Listed below are 18 crystals of space group P1 together with their formation energy, mean nearest-neighbour distance, density and band gap, as calculated in VASP at the PBEsol level.

| crystal | formation energy (eV/atom) | mean nearest-neighbour distance (Å) | density (g/cm³) | band gap (eV) |
|---|---|---|---|---|
| Si4Ge4Sn3Pb | 0.1337 | 2.47 | 5.230 | 0.000 |
| Al3Ga2In6BSb12 | 0.0073 | 2.62 | 5.376 | 0.000 |
| Pd4TeSe4S3 | -0.2762 | 2.33 | 6.397 | 0.000 |
| Te5Se | -0.0032 | 2.80 | 6.487 | 0.000 |
| CuAg3Ge2S6 | -0.2480 | 2.29 | 4.867 | 0.000 |
| ReWMo2As4P4 | -0.3205 | 2.36 | 8.783 | 0.000 |
| Te2Se7 | -0.0076 | 2.51 | 5.818 | 0.184 |
| Si10Ge5Pb | 0.0869 | 2.38 | 4.055 | 0.214 |
| Zn2CdSe2S | -0.6528 | 2.41 | 5.195 | 1.102 |
| GaIn3S6 | -0.5700 | 2.34 | 4.062 | 1.122 |
| Al2Cu2TeSeS2 | -0.6071 | 2.34 | 4.493 | 1.142 |
| Y2ScAl5N8 | -1.3912 | 2.04 | 4.654 | 1.282 |
| AlGaIn2S6 | -0.6983 | 2.28 | 3.625 | 1.446 |
| Mg3Zn2CdO6 | -2.0151 | 1.99 | 4.562 | 1.584 |
| Sc3Ga4InN8 | -0.9114 | 1.99 | 5.160 | 2.133 |
| Al5Ga3N8 | -1.1817 | 1.90 | 4.384 | 3.261 |
| Na2H6SeSO10 | -1.3039 | 1.36 | 2.415 | 3.917 |
| Mg3ZnCl8 | -1.6444 | 2.31 | 2.098 | 4.832 |

There is a tendency, rather than a strict rule, for a larger band gap to accompany a lower formation energy. The trend does not hold for Si10Ge5Pb and Pd4TeSe4S3. Although the band gap of Si10Ge5Pb is larger (0.214 eV against 0.000 eV), its formation energy of 0.0869 eV/atom is higher than the -0.2762 eV/atom of Pd4TeSe4S3. Te2Se7 also departs from the pattern when set against ReWMo2As4P4: its band gap is larger (0.184 eV against 0.000 eV), yet its formation energy is higher (-0.0076 eV/atom against -0.3205 eV/atom). For the formation energy, the extremes are Si4Ge4Sn3Pb (0.1337 eV/atom) and Mg3Zn2CdO6 (-2.0151 eV/atom), the former being the highest and the latter the lowest.

Measured band gaps are usually larger than those obtained with PBEsol.